This table holds calculated values, not measured ones: the minimum direct gap and effective electron mass of 7 crystals of four elements, obtained with r2SCAN+D3(BJ) in the unnamed plane-wave code. For the structures themselves I relied on a prior relaxation with PBEsol. The mean atomic mass is not a result of the calculations. It follows from the formula.

| crystal | mean atomic mass (u) | minimum direct gap (eV) | electron mass (mₑ) |
|---|---|---|---|
| Mg2SiSnN4 (I-4) | 31.43 | 2.94 | 0.275 |
| Na8Ti3SnO12 (C2) | 26.59 | 3.49 | 1.263 |
| MgZnSn2O6 (R3) | 42.31 | 2.76 | 0.266 |
| Sc3Al2InN6 (Cm) | 32.31 | 1.63 | 0.498 |
| AlIn4As3P2 (I-4m2) | 77.30 | 0.93 | 0.067 |
| LaTa2AgO7 (I-4m2) | 65.52 | 1.63 | 0.537 |
| Ga2In3As2P3 (R3m) | 72.67 | 0.53 | 0.067 |

As a tendency, the mean atomic mass falls as the effective electron mass rises in this table. LaTa2AgO7 and Mg2SiSnN4 go against this: with 0.537 mₑ against 0.275 mₑ, LaTa2AgO7 has the larger effective electron mass, while its mean atomic mass (65.52 u) is higher than that of Mg2SiSnN4 (31.43 u). The 3 crystals that contain oxygen have a mean effective electron mass of 0.689 mₑ, the others one of 0.227 mₑ.